### Computed maximum atomic spin moment, outward shift of the neighbours and maximum gap near the Fermi level for a set of magnesium vacancies

For each of 10 magnesium vacancies, the workflow calculated the maximum atomic spin moment, outward shift of the neighbours and maximum gap near the Fermi level with PBE, using VASP 6.6.1. The results are collected in the following table.

```json
[
  {"crystal": "MgTe", "crystal structure": "wurtzite", "defect": "Mg vacancy, cell of 35 atoms", "max. spin moment of an atom (μB)": 0.2, "mean outward shift of neighbours (Å)": -0.1, "max. gap near the Fermi level (eV)": 2.14},
  {"crystal": "Mg3Cd3SeS5", "crystal structure": "P3m1", "defect": "Mg vacancy (next to 1 S and 3 Se), cell of 35 atoms", "max. spin moment of an atom (μB)": 0.3, "mean outward shift of neighbours (Å)": 0.0, "max. gap near the Fermi level (eV)": 1.32},
  {"crystal": "Mg4SiGeO8", "crystal structure": "P3m1", "defect": "Mg vacancy (site 2 of 2), cell of 27 atoms", "max. spin moment of an atom (μB)": 0.3, "mean outward shift of neighbours (Å)": 0.1, "max. gap near the Fermi level (eV)": 3.55},
  {"crystal": "Mg2GeO4", "crystal structure": "P-3m1", "defect": "Mg vacancy (site 2 of 2), cell of 27 atoms", "max. spin moment of an atom (μB)": 0.3, "mean outward shift of neighbours (Å)": 0.1, "max. gap near the Fermi level (eV)": 2.99},
  {"crystal": "MgO", "crystal structure": "I4/mmm", "defect": "Mg vacancy, −1.2% biaxial strain in the (001) plane, cell of 31 atoms", "max. spin moment of an atom (μB)": 0.2, "mean outward shift of neighbours (Å)": 0.1, "max. gap near the Fermi level (eV)": 4.71},
  {"crystal": "MgZnGeO4", "crystal structure": "I2_12_12_1", "defect": "Mg vacancy, cell of 27 atoms", "max. spin moment of an atom (μB)": 0.3, "mean outward shift of neighbours (Å)": 0.1, "max. gap near the Fermi level (eV)": 2.44},
  {"crystal": "MgTi2MnO6", "crystal structure": "R3", "defect": "Mg vacancy, cell of 39 atoms", "max. spin moment of an atom (μB)": 4.3, "mean outward shift of neighbours (Å)": 0.2, "max. gap near the Fermi level (eV)": 0.78},
  {"crystal": "MgZn2O3", "crystal structure": "P3m1", "defect": "Mg vacancy, +0.75% biaxial strain in the (0001) plane, cell of 23 atoms", "max. spin moment of an atom (μB)": 0.4, "mean outward shift of neighbours (Å)": 0.2, "max. gap near the Fermi level (eV)": 1.28},
  {"crystal": "MgHf2ZnO6", "crystal structure": "R3", "defect": "Mg vacancy, cell of 39 atoms", "max. spin moment of an atom (μB)": 0.3, "mean outward shift of neighbours (Å)": 0.2, "max. gap near the Fermi level (eV)": 4.05},
  {"crystal": "Mg2CdO3", "crystal structure": "I-4m2", "defect": "Mg vacancy, cell of 29 atoms", "max. spin moment of an atom (μB)": 0.4, "mean outward shift of neighbours (Å)": 0.4, "max. gap near the Fermi level (eV)": 1.45}
]
```

As a broad tendency, the crystals with a larger maximum atomic spin moment are the ones with a smaller maximum gap near the Fermi level, though not in every case. A counterexample appears with the Mg vacancy in MgHf2ZnO6 and the Mg vacancy in MgTe: with 0.3 μB against 0.2 μB, the Mg vacancy in MgHf2ZnO6 has the larger maximum atomic spin moment, and still its maximum gap near the Fermi level is larger, at 4.05 eV compared with 2.14 eV. The largest maximum gap near the Fermi level in this set belongs to the Mg vacancy in MgO (4.71 eV), and the smallest maximum gap near the Fermi level belongs to the Mg vacancy in MgTi2MnO6 (0.78 eV).